Table of mean nearest-neighbour distance and electron affinity for sheets that contain bismuth

For 9 sheets that contain bismuth, the table reports the mean nearest-neighbour distance and electron affinity as calculated with PBE+D3(BJ) in GPAW.

```
crystal                          form  mean nearest-neighbour distance (Å)  electron affinity (eV)
BiIO                         3 layers                                 2.69                     4.7
InBiSe3                      2 layers                                 2.80                     5.1
Bi2Se3                       3 layers                                 2.90                     5.1
Bi2Sb2Te3Se3                 2 layers                                 2.93                     4.6
Bi2TeSe2         parallel, Se over Bi                                 2.94                     4.7
MnBi2Te4                 single layer                                 2.96                     4.0
Bi2Te2S       turned 180°, Te over Te                                 3.00                     4.4
BiSbI6                       2 layers                                 3.04                     4.0
BiI3                         2 layers                                 3.09                     3.9
```

A larger electron affinity generally goes along with a smaller mean nearest-neighbour distance in this table, although the trend is not strict. Bi2Se3 runs against this trend. Its electron affinity is larger than that of BiIO (5.1 eV against 4.7 eV), yet its mean nearest-neighbour distance is larger (2.90 Å against 2.69 Å). Of all entries, BiI3 has the largest mean nearest-neighbour distance (3.09 Å) and BiIO the smallest mean nearest-neighbour distance (2.69 Å).